### A look at crystals of three elements through their maximum zone-centre phonon frequency without LO shift, minimum optical phonon frequency and volume per atom

Using MACE and the MACE-MPA-0 method, we computed the maximum zone-centre phonon frequency without LO shift, minimum optical phonon frequency and volume per atom for 10 crystals of three elements, and the table gathers them in one place.

| crystal | structure | max. phonon at Γ, no LO shift (cm⁻¹) | min. optical phonon at Γ (cm⁻¹) | volume per atom (Å³) |
|---|---|---|---|---|
| NbVC2 | P4/mmm | 568 | 178.18 | 10.282 |
| Ti3CN2 | Immm | 634 | 196.75 | 9.673 |
| SrInSn | Pnma | 116 | 40.65 | 31.283 |
| Zr3Hf2S10 | I4/mmm | 289 | -69.93 | 20.356 |
| Zn3SiSe | P3m1 | 259 | 19.16 | 21.453 |
| Al4NiCu2 | R3m | 324 | 63.62 | 14.155 |
| AgAuO2 | P-3m1 | 337 | -192.82 | 13.804 |
| Ge3Se2S | P-3m1 | 217 | -55.15 | 21.855 |
| TaNbN | P4/nmm | 486 | 67.34 | 13.160 |
| HoIr2Sn2 | I4/mmm | 239 | 64.17 | 21.203 |

There is a general tendency in the table for a larger volume per atom to go along with a lower maximum zone-centre phonon frequency without LO shift. The tendency does not hold everywhere. Compared with HoIr2Sn2, Zn3SiSe has a larger volume per atom (21.453 Å³ against 21.203 Å³) but a higher maximum zone-centre phonon frequency without LO shift (259 cm⁻¹ against 239 cm⁻¹). Of all the crystals in the table, SrInSn has the largest volume per atom, at 31.283 Å³, and Ti3CN2 has the smallest, at 9.673 Å³. If any phonon frequency in the table is negative, the structure has an imaginary mode. That is enough to say that the crystal is not stable in this form.